Below you will find 6 point defects in crystals that contain manganese, each with its gap between filled and empty levels and maximum atomic spin moment as calculated in VASP 6.6.1 with TPSS. For the crystal structures, a relaxation with another method, PBEsol, was done first.

<table>
<tr><th>crystal</th><th>crystal structure</th><th>defect</th><th>gap between filled and empty levels (eV)</th><th>max. spin moment of an atom (μB)</th></tr>
<tr><td>Li2MnF6</td><td>P4_2/mnm</td><td>Li vacancy, cell of 35 atoms</td><td>0.000</td><td>2.6</td></tr>
<tr><td>BaMn2Sb2</td><td>I4/mmm</td><td>Sr-doped, cell of 25 atoms</td><td>0.084</td><td>3.6</td></tr>
<tr><td>Na6MnTe4</td><td>P6_3mc</td><td>12.5% Sb</td><td>0.120</td><td>4.2</td></tr>
<tr><td>TiMnO3</td><td>R3c</td><td>Fe-doped, cell of 40 atoms</td><td>0.482</td><td>4.2</td></tr>
<tr><td>MnS</td><td>R-3m</td><td>H interstitial, cell of 29 atoms</td><td>0.517</td><td>4.1</td></tr>
<tr><td>Sr2MnO4</td><td>I4/mmm</td><td>O interstitial, cell of 29 atoms</td><td>0.629</td><td>2.5</td></tr>
</table>

The gap between filled and empty levels ranges from 0.000 eV for the Li vacancy in Li2MnF6 up to 0.629 eV for the O interstitial in Sr2MnO4. There is no clear pattern linking the maximum atomic spin moment to the gap between filled and empty levels in these data.